### Crystals of space group P3m1: calculated elastic constant C33 and elastic constant C11

For 7 crystals of space group P3m1, the elastic constant C33 and elastic constant C11 were calculated with PET-MAD-S 1.6, using UPET. The results are given in the table below.

<table>
<tr><th>crystal</th><th>C33 (GPa)</th><th>C11 (GPa)</th></tr>
<tr><td>BaSrHgAs2</td><td>50.25</td><td>69</td></tr>
<tr><td>Cu2BrCl</td><td>88.86</td><td>69</td></tr>
<tr><td>MgZn2SeS2</td><td>117.17</td><td>108</td></tr>
<tr><td>AlCuAg</td><td>198.72</td><td>151</td></tr>
<tr><td>Al2CuPt</td><td>264.94</td><td>166</td></tr>
<tr><td>Sc2GaN3</td><td>110.98</td><td>236</td></tr>
<tr><td>Zr2VCN2</td><td>401.06</td><td>418</td></tr>
</table>

Among these crystals, the elastic constant C33 of Zr2VCN2 is the highest, at 401.06 GPa. That of BaSrHgAs2 is the lowest, at 50.25 GPa. On the whole, a higher elastic constant C33 goes together with a higher elastic constant C11 in this table. One exception concerns AlCuAg and Sc2GaN3. The elastic constant C33 is higher for AlCuAg (198.72 GPa) than for Sc2GaN3 (110.98 GPa), while the elastic constant C11 of AlCuAg, at 151 GPa, is lower than that of Sc2GaN3, at 236 GPa. It should be borne in mind that such calculations do not establish whether every one of these crystals can be made. Some are known only on paper.